Here we collect calculated Young's modulus, volume per atom and elastic constant C11 for 11 crystals of space group P4/nmm. The calculations used PET-OMat-S+D3(BJ) and were run in UPET 0.3.1. Unlike the other columns, the mean atomic mass follows from the chemical formula and needs no calculation.

```
crystal  Young's modulus (GPa)  volume per atom (Å³)  C11 (GPa)  mean atomic mass (u)
CsMgSb                   30.63                  35.2      45.24                    93
RbMgSb                   34.08                  32.9      51.89                    77
PbO                      38.65                  20.1      67.25                   112
CsCdP                    40.09                  29.0      57.67                    92
RbCdP                    43.06                  26.8      63.52                    76
KCdP                     47.61                  24.9      73.03                    61
Bi2Se2O                  62.83                  23.8     120.74                   118
Bi2S2O                   72.78                  21.6     135.92                   100
CaLiSb                   73.32                  23.7      93.76                    56
TiBrCl                   89.78                  21.7     103.56                    54
LaClO                    91.54                  19.2     129.46                    63
```

The elastic constant C11 is highest for Bi2S2O (135.92 GPa) and lowest for CsMgSb (45.24 GPa). The Young's modulus and the elastic constant C11 tend to go together in this table: a higher Young's modulus usually comes with a higher elastic constant C11. CaLiSb and Bi2Se2O go against this trend. CaLiSb has the higher Young's modulus of the two (73.32 GPa against 62.83 GPa), yet its elastic constant C11 (93.76 GPa) is lower than that of Bi2Se2O (120.74 GPa).